Calculated values of formation energy and lattice parameter b are tabulated for 8 crystals of space group Pm that contain carbon. The method is WC and the program SIESTA.

```
crystal,formation energy (eV/atom),b (Å)
SiC,0.564,2.7008
Si7C9,0.395,2.7597
VCrB7C,-0.265,2.8327
HfTi5C3N3,-1.588,3.0566
HfTiCN,-1.577,3.1402
ZrHfCN,-1.628,3.2559
GeSn2C,0.535,3.3782
SiGePb4C2,1.088,4.0808
```

The highest formation energy belongs to SiGePb4C2 (1.088 eV/atom) and the lowest to ZrHfCN (−1.628 eV/atom). No consistent trend connects the lattice parameter b with the formation energy in the table. Splitting the table, the 3 crystals that contain nitrogen average −1.598 eV/atom in formation energy, while the others average 0.463 eV/atom.